**Calculated elastic constant C44 and elastic constant C12 for crystals of space group P-3m1**

The table below lists the elastic constant C44 and elastic constant C12 of 12 crystals of space group P-3m1, all calculated with PET-OMAD-S in UPET 0.3.1.

```
crystal	C44 (GPa)	C12 (GPa)
Ga3Cu2	13.3	78.81
HfW2N3	182.1	247.38
Y3Mg2Zn	20.4	30.34
KAu3Se2	11.1	17.95
Hf4Ta2CN5	127.1	160.97
RbAu3Se2	11.1	13.96
Lu2ScZn9	31.4	47.18
Sn6SeS5	47.0	35.28
HfMo3N4	231.7	197.85
ZrCu2Sb2	22.6	80.58
CsAu3Se2	10.7	10.36
ZnPb2Te3	20.6	41.63
```

Crystals with a higher elastic constant C44 mostly had a higher elastic constant C12 as well. Comparing Sn6SeS5 with Ga3Cu2 went against the tendency: the elastic constant C44 of Sn6SeS5 was higher (47.0 GPa against 13.3 GPa), yet its elastic constant C12 was lower (35.28 GPa against 78.81 GPa).

HfMo3N4 gave the highest elastic constant C44 of all the crystals listed (231.7 GPa), and CsAu3Se2 gave the lowest elastic constant C44 (10.7 GPa). Averaged over the 3 crystals that contain hafnium, the elastic constant C44 was 180.3 GPa. For the other crystals, the mean was 20.9 GPa.